### Crystals that contain rhodium: calculated density, volume per atom and density of states near the Fermi level

Here we look at 9 crystals that contain rhodium. Their density, volume per atom and density of states near the Fermi level, given in the table, come from calculations with PBEsol carried out in SIESTA 5.4.2. Note that the column for the mean atomic mass comes from the formula alone and not from the calculations.

| crystal | density (g/cm³) | mean atomic mass (u) | volume per atom (Å³) | DOS within 0.2 eV of the Fermi level (states/eV per atom) |
|---|---|---|---|---|
| NiPt2Rh (P3m1) | 16.6 | 138 | 13.774 | 1.686 |
| TiRh (CsCl type) | 8.6 | 75 | 14.586 | 1.387 |
| TiRh (P4/mmm) | 8.6 | 75 | 14.514 | 1.236 |
| YAlRh3 (cubic perovskite) | 7.9 | 85 | 17.830 | 0.917 |
| Rh6WMo (P-6m2) | 13.4 | 112 | 13.874 | 0.776 |
| NbAlRhRu (P4mm) | 9.3 | 81 | 14.441 | 0.645 |
| Rh3Sn2S2 (R-3m) | 8.2 | 87 | 17.604 | 0.575 |
| Al4CoNi2Rh (Pmmm) | 6.6 | 48 | 12.114 | 0.518 |
| RhPb (P6/mmm) | 12.2 | 155 | 21.028 | 0.370 |

The density ranges from 6.6 g/cm³ for Al4CoNi2Rh up to 16.6 g/cm³ for NiPt2Rh. If we order the crystals by mean atomic mass, the density mostly increases along the list, so a higher mean atomic mass tends to come with a higher density. A case that runs against it is YAlRh3, whose mean atomic mass of 85 u exceeds the 75 u of TiRh (CsCl type), while its density of 7.9 g/cm³ is lower than the value for TiRh (CsCl type), 8.6 g/cm³. The density of YAlRh3 is lower than that of TiRh (CsCl type) even though YAlRh3 has the heavier atoms. This is explained by the volume per atom, which is 17.830 Å³ for YAlRh3 and only 14.586 Å³ for TiRh (CsCl type). Because density equals mean atomic mass over volume per atom, the extra room taken by each atom of YAlRh3 more than cancels its extra mass. The same kind of reversal occurs for Rh3Sn2S2 relative to NbAlRhRu. Here Rh3Sn2S2 is the crystal with the higher mean atomic mass, 87 u as opposed to 81 u, while its density turns out to be lower than that of NbAlRhRu (8.2 g/cm³ against 9.3 g/cm³). Why is Rh3Sn2S2 less dense than NbAlRhRu when its atoms are heavier? The answer is the room those atoms take up. With a volume per atom of 17.604 Å³, against 14.441 Å³ for NbAlRhRu, the denominator in mean atomic mass over volume per atom grows by more than the numerator, and the density of Rh3Sn2S2 comes out lower. Taking the 3 crystals that contain aluminium as one group, we find a mean density of 7.9 g/cm³, and for all other crystals 11.3 g/cm³.